This table contains 17 point defects in crystals that contain oxygen. Their maximum atomic spin moment and maximum gap near the Fermi level were not taken from experiment but calculated with r2SCAN+D3(BJ) in the unnamed code. These calculations were performed on structures that had already been relaxed at the PBE level.

| crystal | crystal structure | defect | max. spin moment of an atom (μB) | max. gap near the Fermi level (eV) |
|---|---|---|---|---|
| KBa4Sb3O | Fmmm | La-doped, cell of 36 atoms | 0.07 | 0.852 |
| Sr2TiSnO6 | I4/m | Sr vacancy, cell of 29 atoms | 0.16 | 3.297 |
| ZrHfO4 | C2/m | 16.7% Sb | 0.16 | 2.666 |
| Sc2TaNbO8 | P2 | Cu interstitial, cell of 25 atoms | 0.19 | 1.485 |
| Ba2TiSnO6 | Pmm2 | F-doped, cell of 40 atoms | 0.22 | 2.088 |
| AlGa2InO6 | Cm | Zn-doped, cell of 30 atoms | 0.24 | 2.577 |
| Mg2As2O7 | C2/m | Si-doped, cell of 33 atoms | 0.36 | 3.375 |
| La2O3 | P-3m1 | P-doped, cell of 30 atoms | 0.45 | 2.571 |
| HfCdO3 | Cm | Hf vacancy (7-fold site), cell of 29 atoms | 0.49 | 1.971 |
| Si2GeO6 | C2 | 2.78% N | 0.58 | 2.593 |
| Ga2O3 | C2/m | N-doped, cell of 30 atoms | 0.65 | 2.331 |
| HfTiO4 | Cm | Hf vacancy (site 2 of 2), cell of 35 atoms | 0.68 | 1.904 |
| HfGeO4 | I4_1/a | Hf vacancy, cell of 23 atoms | 0.72 | 3.009 |
| VS2O8 | R3 | O vacancy (site 3 of 8), cell of 32 atoms | 0.81 | 0.773 |
| HfSiO4 | I4_1/amd | Si vacancy, cell of 35 atoms | 0.81 | 4.249 |
| Y2Si2O7 | C2/m | Si vacancy, cell of 32 atoms | 0.92 | 3.406 |
| Ag2O3 | Fdd2 | Ag vacancy, cell of 29 atoms | 1.01 | 0.225 |

The largest maximum gap near the Fermi level in the table is found for the Si vacancy in HfSiO4 (4.249 eV), the smallest for the Ag vacancy in Ag2O3 (0.225 eV). In this table, the maximum atomic spin moment does not follow the maximum gap near the Fermi level in any clear way. Although the maximum gap near the Fermi level is almost equal for Si-doped Mg2As2O7 and the Si vacancy in Y2Si2O7, at 3.375 eV and 3.406 eV, the maximum atomic spin moment differs markedly: 0.36 μB for Si-doped Mg2As2O7 against 0.92 μB for the Si vacancy in Y2Si2O7.